Band gap and lattice parameter a for a set of crystals with the spinel structure

Values of band gap and lattice parameter a for 7 crystals with the spinel structure are given below. They were calculated with GPAW at the PBEsol+D3 level. Mean atomic mass comes from the chemical formula, not from the calculations.

```
crystal,band gap (eV),a (Å),mean atomic mass (u)
Ga2CdS4,1.534,10.2965,54.30
Al2CdS4,2.490,10.1734,42.09
In2CdS4,1.338,10.7439,67.18
ZnIn2S4,1.429,10.4840,60.47
ZnAl2O4,3.998,8.0861,26.19
ZnAl2S4,2.348,9.9079,35.37
Al2HgS4,1.462,10.2054,54.68
```

ZnAl2O4 has the largest band gap in the table, at 3.998 eV. In2CdS4 has the smallest, at 1.338 eV. Where the band gap is larger, the mean atomic mass is mostly lower. Compare Al2CdS4 with ZnAl2S4. The band gap is 2.490 eV for Al2CdS4 and 2.348 eV for ZnAl2S4. The mean atomic mass is 42.09 u for Al2CdS4 and 35.37 u for ZnAl2S4, so Al2CdS4 has the higher mean atomic mass despite its larger band gap. Down the group, with only one element changed, the band gap falls steadily: Al2CdS4 2.490 eV, Ga2CdS4 1.534 eV, In2CdS4 1.338 eV.